# Computed Debye temperature, elastic constant C44 and maximum zone-centre phonon frequency without LO shift for a set of crystals of space group R-3m

For 11 crystals of space group R-3m, the Debye temperature, elastic constant C44 and maximum zone-centre phonon frequency without LO shift were determined by calculation. The method was PET-OMat-S and the code was UPET.

| crystal | elastic Debye temperature (K) | C44 (GPa) | max. phonon at Γ, no LO shift (cm⁻¹) |
|---|---|---|---|
| Ta4VC5 | 565 | 214 | 646.30 |
| Ti4VC5 | 891 | 182 | 692.70 |
| Y4InN5 | 534 | 87 | 550.73 |
| Y2CN | 488 | 84 | 493.25 |
| Li2Cr3SeO8 | 608 | 68 | 587.58 |
| TbLuTe2 | 176 | 50 | 147.49 |
| CoCu4 | 371 | 47 | 257.28 |
| LiGaS2 | 465 | 42 | 339.35 |
| FeNiAs4 | 288 | 39 | 213.47 |
| Co2Cu2Ag | 335 | 37 | 289.51 |
| VSn3S8 | 282 | 24 | 308.45 |

Ta4VC5 shows the highest elastic constant C44 of the set (214 GPa). At the other end lies VSn3S8, with 24 GPa. In broad terms, the Debye temperature tends to be higher where the elastic constant C44 is higher. Comparing TbLuTe2 with Co2Cu2Ag illustrates a departure from the trend. With an elastic constant C44 of 50 GPa against 37 GPa, TbLuTe2 might be expected to follow the pattern, yet its Debye temperature of 176 K is lower than the 335 K found for Co2Cu2Ag. The mean elastic constant C44 is 160 GPa for the 3 crystals that contain carbon and 49 GPa for all others.